## Crystals of space group Fddd: minimum optical phonon frequency, mean nearest-neighbour distance and maximum zone-centre phonon frequency without LO shift

The following table contains calculated values of minimum optical phonon frequency, mean nearest-neighbour distance and maximum zone-centre phonon frequency without LO shift for 15 crystals of space group Fddd. The calculations were carried out in MACE with MACE-MPA-0.

```
crystal,min. optical phonon at Γ (cm⁻¹),mean nearest-neighbour distance (Å),"max. phonon at Γ, no LO shift (cm⁻¹)"
SrMn2O4,-71.45,2.021,591.54
LiAuO,-144.30,2.051,479.94
VSi2,200.52,2.466,421.58
WSi2,128.61,2.548,394.31
Al2Ru,128.38,2.580,376.80
TiSi2,181.90,2.543,374.84
NbSi2,176.39,2.596,357.50
LiAuS,22.57,2.415,352.50
TaSi2,129.69,2.585,352.40
HfSi2,100.13,2.650,285.19
ZrSi2,133.72,2.634,281.73
NbGe2,107.82,2.679,255.14
RbRu2Ge2,61.50,2.619,244.50
Rb2Pd3Te4,15.76,2.919,188.05
In2Ru,46.37,2.840,175.95
```

It can be seen that mean nearest-neighbour distance and maximum zone-centre phonon frequency without LO shift mostly run in opposite directions: the crystals with a larger mean nearest-neighbour distance usually have a lower maximum zone-centre phonon frequency without LO shift. Not all crystals follow the trend, as WSi2 and LiAuS show. The mean nearest-neighbour distance is larger for WSi2 (2.548 Å versus 2.415 Å), but the maximum zone-centre phonon frequency without LO shift of WSi2, 394.31 cm⁻¹, is higher than that of LiAuS, 352.50 cm⁻¹. A single element is replaced by the next one down its group in the series VSi2 2.466 Å, NbSi2 2.596 Å, TaSi2 2.585 Å. Here the mean nearest-neighbour distance does not change in one direction throughout. In the table of phonon frequencies, a negative value is used to stand for an imaginary frequency. Such a frequency indicates that the structure is not stable in this form.